Worked example: defect formation energy, maximum shift of a host atom and maximum gap near the Fermi level of point defects in crystals that contain tin

Consider the 14 point defects in crystals that contain tin in the table below, whose defect formation energy, maximum shift of a host atom and maximum gap near the Fermi level have been obtained from PBEsol calculations run in VASP 6.6.1.

| crystal | crystal structure | defect | defect formation energy (eV) | max. shift of a host atom (Å) | max. gap near the Fermi level (eV) |
|---|---|---|---|---|---|
| Si2GeSnO8 | C2 | O vacancy (site 2 of 4), cell of 23 atoms | 4.0 | 0.474 | 3.221 |
| Sr2HfSnO6 | I4/m | Hf-on-Sr antisite, cell of 30 atoms | 4.8 | 0.541 | 2.944 |
| HfSn3O8 | Cmmm | Sn vacancy (site 1 of 2), cell of 23 atoms | 12.2 | 0.529 | 1.705 |
| SiSn3O8 | Immm | O vacancy (next to 1 Si and 2 Sn), cell of 35 atoms | 3.6 | 0.211 | 1.531 |
| Mg2SiSnN4 | I-4 | Mg interstitial, cell of 33 atoms | 5.0 | 0.521 | 1.451 |
| SiGeSn2O8 | C2/m | Si-on-Sn antisite, cell of 36 atoms | -2.6 | 0.224 | 1.250 |
| K2Sn2O3 | I2_13 | K vacancy, cell of 27 atoms | 2.6 | 0.207 | 1.173 |
| SnO2 | I4/m | O vacancy (site 2 of 2), cell of 35 atoms | 3.9 | 0.109 | 1.029 |
| GeSnO4 | Pnc2 | Ge-on-Sn antisite, cell of 24 atoms | 0.2 | 0.147 | 1.026 |
| RbKSn2O3 | R-3m | K-on-Rb antisite, +1% biaxial strain in the (0001) plane, cell of 28 atoms | 0.0 | 0.029 | 1.006 |
| Sn3N4 | Fd-3m | N vacancy, cell of 27 atoms | 1.5 | 0.160 | 0.446 |
| Si3Sn | P-4m2 | O interstitial, cell of 33 atoms | -3.0 | 0.489 | 0.282 |
| Si11Sn | Cm | Si vacancy (site 3 of 11), cell of 23 atoms | 2.4 | 0.901 | 0.280 |
| Si5Ge6Sn | Cm | Sn-on-Si antisite (site 4 of 5), cell of 36 atoms | 0.2 | 0.173 | 0.274 |

If we order the crystals by maximum gap near the Fermi level, the defect formation energy mostly increases along the list, so a larger maximum gap near the Fermi level tends to come with a higher defect formation energy. The Si-on-Sn antisite in SiGeSn2O8 and the Si vacancy in Si11Sn go against this tendency. The Si-on-Sn antisite in SiGeSn2O8 has the larger maximum gap near the Fermi level (1.250 eV against 0.280 eV), yet its defect formation energy is lower: -2.6 eV against 2.4 eV. For the 9 crystals that contain oxygen, the maximum gap near the Fermi level averages 1.654 eV, whereas the remaining crystals have a mean of 0.547 eV.